## Calculated elastic constant C12, longitudinal speed of sound and volume per atom for crystals that contain lanthanum

The elastic constant C12, longitudinal speed of sound and volume per atom shown here were obtained from PBEsol calculations in GPAW for 7 crystals that contain lanthanum.

```
crystal      structure  C12 (GPa)  longitudinal speed of sound (km/s)  volume per atom (Å³)
LaCeO3            P3m1     129.40                                 5.2                  15.5
LaPt2      cubic Laves     126.76                                 4.1                  19.4
La2LuScO6        P-6m2     121.28                                 5.9                  15.3
LaZn         CsCl type      43.09                                 3.6                  25.1
LaMg2Ag        Heusler      39.40                                 3.7                  22.9
LaTlSe2           R-3m      23.26                                 3.2                  30.7
LaSb         rock salt      14.06                                 3.9                  33.5
```

Of all the crystals in the table, LaSb had the largest volume per atom (33.5 Å³), and La2LuScO6 had the smallest volume per atom (15.3 Å³). Crystals with a larger volume per atom tended to have a lower elastic constant C12. LaCeO3 and La2LuScO6 went against this. With 15.5 Å³, LaCeO3 had a larger volume per atom than La2LuScO6, which had 15.3 Å³. Even so, the elastic constant C12 of LaCeO3, 129.40 GPa, was higher than that of La2LuScO6, 121.28 GPa.